We used GPAW 26.7.0 with PBEsol to calculate the formation energy and minimum direct gap of 17 crystals of space group P6_3mc. The table shows the values. The mean atomic mass needs no calculation. It follows from the formula.

| crystal | mean atomic mass (u) | formation energy (eV/atom) | minimum direct gap (eV) |
|---|---|---|---|
| Mg6SiO8 | 20.13 | −2.15 | 0.6 |
| TiCO4 | 20.65 | −2.01 | 3.6 |
| MgS | 28.18 | −1.43 | 3.3 |
| Ca2GeO4 | 30.97 | −2.31 | 2.9 |
| TiSnO4 | 38.43 | −2.15 | 3.9 |
| HfSiO4 | 45.10 | −2.98 | 4.9 |
| LiBeSb | 45.90 | −0.28 | 1.2 |
| NaSnP | 57.56 | −0.32 | 1.2 |
| SiSn6O8 | 57.89 | −1.61 | 1.6 |
| MgZnSe2 | 61.91 | −0.92 | 1.6 |
| TaGaC2 | 68.67 | 0.35 | 1.1 |
| KZnSb | 75.41 | −0.27 | 0.3 |
| KSnAs | 77.58 | −0.39 | 0.5 |
| Zn3TeSe2 | 80.28 | −0.55 | 0.5 |
| HfC | 95.25 | −0.37 | 0.6 |
| MgZnCdTe3 | 97.48 | −0.51 | 1.0 |
| CsHgBr3 | 114.64 | −1.18 | 1.7 |

There is a tendency for the minimum direct gap to decrease as the formation energy increases. The tendency does not hold for MgZnSe2 and Mg6SiO8. Although the formation energy of MgZnSe2 is higher (−0.92 eV/atom against −2.15 eV/atom), its minimum direct gap is larger (1.6 eV against 0.6 eV). At 0.35 eV/atom, the formation energy of TaGaC2 is the highest in the set. The formation energy of HfSiO4 is the lowest, at −2.98 eV/atom.